We begin with a table of 9 crystals of 5 elements and their volume per atom and Young's modulus. The values come from calculations with PET-OMat-S, carried out in UPET.

| crystal | structure | volume per atom (Å³) | Young's modulus (GPa) |
|---|---|---|---|
| YScAl8In2N12 | Cm | 12.17 | 226 |
| Hf4Ti2SiGeO16 | P-4m2 | 11.87 | 192 |
| Ca2ZnCoSi4O12 | C2 | 11.55 | 126 |
| Mn3ZnGa2Co2N2 | Fmmm | 11.32 | 111 |
| NiCu2Ag2PdSn2 | Pm | 16.08 | 72 |
| CaLuScTe2Se2 | P2/m | 29.71 | 62 |
| Ga4In4Bi3SbAs4 | R3m | 31.10 | 59 |
| ZnCdHg3Te4Se | Cm | 33.94 | 40 |
| Mg2ZnCd4HgTe8 | Imm2 | 35.06 | 35 |

The volume per atom and the Young's modulus tend to move in opposite directions: where the volume per atom is larger, the Young's modulus is mostly lower. The tendency is not without exceptions. Compare YScAl8In2N12 with Mn3ZnGa2Co2N2: the volume per atom of YScAl8In2N12, 12.17 Å³, is larger than the 11.32 Å³ of Mn3ZnGa2Co2N2, and yet the Young's modulus of YScAl8In2N12, 226 GPa, is higher than that of Mn3ZnGa2Co2N2, 111 GPa. The 3 crystals that contain tellurium have a mean Young's modulus of 46 GPa, while the others average 131 GPa.